## Table of density, volume per atom and net spin moment per atom for crystals of four elements

The density, volume per atom and net spin moment per atom shown here for 9 crystals of four elements come from PBE+D3(BJ) calculations run in VASP 6.6.1. Unlike the other columns, the mean atomic mass is simply worked out from each formula.

```
crystal    structure  density (g/cm³)  volume per atom (Å³)  mean atomic mass (u)  net moment per atom (μB)
ErAuH2F2         R3m              7.6                 14.66                  67.4                     0.469
VInP2Cl2          Pm              4.1                 20.30                  49.8                     0.333
VInAs2I2          Cm              5.7                 27.60                  94.9                     0.152
VWSe3S          P3m1              7.4                 18.90                  84.0                     0.145
V2WMoO10         P-4              4.8                 13.50                  38.7                     0.143
VPtSn2S8          P2              5.1                 20.05                  61.7                     0.091
ReWTeSe3        Imm2              9.6                 21.11                 122.4                     0.087
NbVMo2S8       P-6m2              4.7                 17.41                  49.4                     0.068
CdCu2SnO4         C2              5.7                 15.28                  52.8                     0.041
```

Among these, ErAuH2F2 has the largest net spin moment per atom (0.469 μB) and CdCu2SnO4 has the smallest net spin moment per atom (0.041 μB). For this set, the mean atomic mass and the net spin moment per atom look largely unrelated. VInP2Cl2 and NbVMo2S8 nearly match in mean atomic mass (49.8 u and 49.4 u), while their values of net spin moment per atom, 0.333 μB and 0.068 μB, are clearly apart.